In this section I turn to 6 crystals of space group Cmmm that contain carbon. Their lattice parameter b and lattice parameter c, as listed below, come from calculations with WC that I carried out in SIESTA.

| crystal | b (Å) | c (Å) |
|---|---|---|
| Ta5NbC6 | 13.3369 | 4.4534 |
| Ta5MoC6 | 13.3117 | 4.4312 |
| Ta5WC6 | 13.3117 | 4.4308 |
| TiTa5C6 | 13.2641 | 4.4330 |
| Ta5CrC6 | 13.2012 | 4.4192 |
| ZrTa2WC4 | 8.9456 | 3.1651 |

There is a tendency, though not a strict one, for the lattice parameter c to increase with the lattice parameter b. A counterexample: Ta5WC6 (lattice parameter b 13.3117 Å, lattice parameter c 4.4308 Å) and TiTa5C6 (lattice parameter b 13.2641 Å, lattice parameter c 4.4330 Å). The lattice parameter b of Ta5WC6 is larger, yet its lattice parameter c is smaller.

Stepping down the group in Ta5CrC6 4.4192 Å, Ta5MoC6 4.4312 Å, Ta5WC6 4.4308 Å does not change the lattice parameter c in a uniform direction. The lattice parameter c ranges from 3.1651 Å for ZrTa2WC4 to 4.4534 Å for Ta5NbC6.